### Progress table: mean nearest-neighbour distance, electron affinity and surface energy of films that contain magnesium

I have now computed mean nearest-neighbour distance, electron affinity and surface energy for 9 films that contain magnesium with r2SCAN, running VASP, and the results are collected in the following table.

```
crystal           crystal structure    film  mean nearest-neighbour distance (Å)  electron affinity (eV)  surface energy (J/m²)
MgHgTe2(11-20)                  R3m   6.9 Å                                2.765                   3.868                  0.285
MgSnPbSe3(11-20)               P3m1   8.3 Å                                2.689                   3.349                  0.237
Mg2Si(311)             antifluorite  11.4 Å                                2.591                   3.531                  1.300
BaMgC2O6(11-20)                R-3m   7.5 Å                                1.496                   2.309                  0.932
MgSiN2(010)                  Pna2_1   6.5 Å                                1.767                   2.390                  2.167
Mg3P2(111)                    Pn-3m   6.9 Å                                2.505                   2.423                  0.493
MgZnO2(11-20)                   R3m   8.1 Å                                1.916                   3.243                  1.351
Mg4HgTe5(100)                   I-4  10.2 Å                                2.753                   3.813                  0.518
MgCdS2(11-20)                   R3m   4.1 Å                                2.389                   3.384                  0.482
```

Broadly, a crystal with a larger mean nearest-neighbour distance also has a larger electron affinity in these results. The trend fails for MgSnPbSe3(11-20) and Mg2Si(311). MgSnPbSe3(11-20) leads in mean nearest-neighbour distance, 2.689 Å to 2.591 Å, and yet its electron affinity of 3.349 eV is smaller than the 3.531 eV of Mg2Si(311). The electron affinity ranges from 2.309 eV for BaMgC2O6(11-20) to 3.868 eV for MgHgTe2(11-20).